### Calculated change in volume per atom and distance to the site's neighbours of point defects in crystals that contain rubidium

Calculations with PET-OMat-S+D3(BJ), run in UPET 0.3.1, provide the change in volume per atom and distance to the site's neighbours of the 13 point defects in crystals that contain rubidium listed below.

| crystal | crystal structure | defect | change in volume (%) | mean distance to neighbours (Å) |
|---|---|---|---|---|
| RbAu | CsCl type | Zn-doped, cell of 32 atoms | 0.732 | 3.6517 |
| Rb2CaSnCl6 | R3 | Tl-doped, cell of 30 atoms | 0.416 | 3.5551 |
| RbBr | P4/mmm | 6.25% Se, +1% biaxial strain in the (001) plane | 0.349 | 3.4794 |
| RbCl | Cmmm | 25% Ba, −1.2% biaxial strain in the (110) plane | -0.034 | 3.3693 |
| Rb3BrCl2 | P-6m2 | S-doped, cell of 24 atoms | -0.592 | 3.3410 |
| RbK2Cl3 | I4/mmm | S-doped, cell of 30 atoms | 0.676 | 3.1701 |
| RbNaHI | P4mm | 25% Te | -1.318 | 3.1374 |
| CsRb3H4 | Pm-3m | Na-doped, cell of 32 atoms | -5.092 | 2.6830 |
| Rb2MnCl6 | Fm-3m | I-doped, cell of 36 atoms | 2.376 | 2.6599 |
| RbAuO | I4/mmm | 25% F | 3.124 | 2.6373 |
| Rb2MnS2 | Ibam | Cu-doped, cell of 30 atoms | -1.374 | 2.4017 |
| Rb2AgMoCl6 | Fm-3m | S-doped, cell of 30 atoms | -0.458 | 2.3439 |
| Rb3As5O9 | P31m | Sn-doped, cell of 34 atoms | 5.163 | 2.1106 |

The distance to the site's neighbours and the change in volume per atom show no evident connection across these crystals. The distance to the site's neighbours ranges from 2.1106 Å for Sn-doped Rb3As5O9 to 3.6517 Å for Zn-doped RbAu. A similar distance to the site's neighbours does not imply a similar change in volume per atom: Na-doped CsRb3H4 and RbAuO with 25% F have distances to the site's neighbours of 2.6830 Å and 2.6373 Å but changes in volume per atom of -5.092 % and 3.124 %.